Band gaps for a set of crystals that contain tin

Here are 13 crystals that contain tin with their band gaps. None of these numbers were measured. They come from HSE06@PBE calculations run in GPAW 26.7.0. These calculations start from structures that were already relaxed with rev-vdW-DF2. One column needs no calculation. The mean atomic mass comes straight from the formula.

| crystal | structure | mean atomic mass (u) | band gap (eV) |
|---|---|---|---|
| GeSnBi2Sb2Te8 | C2/m | 134 | 0.421 |
| GeSnTeSe | R3m | 99 | 0.493 |
| PtSn2Se2S4 | P-3m1 | 80 | 0.986 |
| SnS | Cmce | 75 | 1.067 |
| GeSnS4 | P-3m1 | 53 | 1.364 |
| SnPb3O4 | Pmm2 | 101 | 1.492 |
| CdSn3O4 | C2/m | 67 | 1.667 |
| MgSnO2 | Aem2 | 44 | 1.802 |
| SnO | Cmce | 67 | 2.090 |
| CdSnI4 | C2/m | 123 | 2.242 |
| SnPb3I8 | P3m1 | 146 | 2.596 |
| SnPbBr4 | P2/m | 108 | 2.734 |
| SnCl2 | Pnma | 63 | 3.923 |

SnCl2 has the largest band gap in the table, at 3.923 eV. GeSnBi2Sb2Te8 has the smallest, at 0.421 eV. Does the mean atomic mass follow the band gap here? Not in any clear way.